**Table of distance to the site's neighbours and change in volume per atom for aluminium-doped crystals**

For each of 8 aluminium-doped crystals, the distance to the site's neighbours and change in volume per atom were calculated with PBE using VASP and are given in the table below.

| crystal | crystal structure | defect | mean distance to neighbours (Å) | change in volume (%) |
|---|---|---|---|---|
| Mg2TiO4 | Imma | Al-doped, cell of 28 atoms | 1.829 | -1.6 |
| Si2GeSn3N8 | C2 | Al-doped, cell of 28 atoms | 1.875 | 1.8 |
| SiC | R3m | Al-doped, −1% biaxial strain in the (111) plane, cell of 32 atoms | 1.976 | 0.5 |
| TiSiC2 | P3m1 | Al-doped, cell of 48 atoms | 2.038 | 0.7 |
| ZnHgS2 | P3m1 | Al-doped, cell of 36 atoms | 2.290 | -0.6 |
| GaInAs2 | P3m1 | Al-doped, −1.5% biaxial strain in the (0001) plane, cell of 36 atoms | 2.507 | 0.0 |
| Si3Sn | R3 | Al-doped, cell of 24 atoms | 2.528 | -1.6 |
| Cu | fcc | Al-doped, cell of 27 atoms | 2.583 | 0.9 |

Sorting by distance to the site's neighbours gives no clear ordering of the change in volume per atom. Al-doped GaInAs2 and Al-doped Si3Sn have nearly the same distance to the site's neighbours (2.507 Å and 2.528 Å) but clearly different changes in volume per atom (0.0 % and -1.6 %).